Table: elastic constant C12 and refractive index of crystals that contain hafnium

Calculations with PBE in VASP gave the elastic constant C12 and refractive index listed here. The table holds 9 crystals that contain hafnium.

| crystal | C12 (GPa) | long-wavelength refractive index |
|---|---|---|
| CsRbHfCl6 (F-43m) | 6.6 | 1.65 |
| K2HfCl6 (Fm-3m) | 8.5 | 1.67 |
| BaSrHf2O6 (P4/mmm) | 79.9 | 2.12 |
| HfGeO4 (I-4m2) | 93.7 | 2.06 |
| ZrHfO4 (I-4m2) | 101.8 | 2.06 |
| HfAl2PbO6 (P4/mmm) | 153.8 | 2.50 |
| ZrHfGeO6 (P3m1) | 157.2 | 2.48 |
| Hf3SnO8 (P-43m) | 182.2 | 2.26 |
| HfO2 (rutile) | 183.8 | 2.16 |

There is a tendency here. A higher elastic constant C12 mostly means a higher refractive index. Compare HfO2 with HfAl2PbO6. HfO2 has the higher elastic constant C12: 183.8 GPa against 153.8 GPa. Its refractive index is lower, though: 2.16 against 2.50.